## Young's modulus, elastic constant C12, elastic constant C11 and density for a set of crystals of three elements

Here are calculated values for 18 crystals of three elements, covering Young's modulus, elastic constant C12, elastic constant C11 and density, obtained with r2SCAN using the unnamed code.

| crystal | structure | Young's modulus (GPa) | C12 (GPa) | C11 (GPa) | density (g/cm³) |
|---|---|---|---|---|---|
| Li3VS4 | P-43m | 17 | 2.4 | 33.3 | 1.591 |
| K2Na3Cl5 | I4/mmm | 32 | 20.2 | 37.2 | 2.065 |
| B2PN | P3m1 | 452 | 103.7 | 464.7 | 3.144 |
| CsCrS2 | R-3m | 90 | 28.8 | 112.8 | 4.471 |
| GaIn2P3 | P3m1 | 100 | 45.3 | 129.7 | 4.540 |
| InAlSb2 | I-42d | 69 | 37.0 | 74.5 | 4.979 |
| In4Sb3P | P-43m | 61 | 36.8 | 69.3 | 5.442 |
| Al6CuW | P4/mmm | 86 | 122.2 | 172.2 | 5.723 |
| ZrTiC2 | P-3m1 | 417 | 125.5 | 468.1 | 5.826 |
| GaInSe3 | R32 | 55 | 66.1 | 109.3 | 5.911 |
| Ga2MoO6 | P4_2/mnm | 269 | 190.1 | 281.4 | 5.926 |
| LaY4N5 | R-3m | 272 | 84.1 | 304.6 | 6.085 |
| TiAlAg | I4mm | 161 | 76.7 | 196.8 | 6.221 |
| Ti3Co4Rh | R-3m | 169 | 183.6 | 333.7 | 8.034 |
| TaPbS2 | P6_3/mmc | 78 | 56.4 | 168.6 | 8.548 |
| ThLaAg4 | P6/mmm | 64 | 73.2 | 123.2 | 9.373 |
| HfMoSi | P3m1 | 116 | 100.1 | 207.3 | 9.441 |
| TaNb2C3 | P-6m2 | 295 | 172.9 | 495.6 | 9.637 |

There is a general tendency for the Young's modulus to be higher where the elastic constant C11 is higher, with some exceptions. The trend breaks for Al6CuW relative to GaIn2P3, where a higher elastic constant C11 (172.2 GPa rather than 129.7 GPa) comes with a Young's modulus that is lower, namely 86 GPa rather than 100 GPa. The Young's modulus spans from 17 GPa for Li3VS4 up to 452 GPa for B2PN.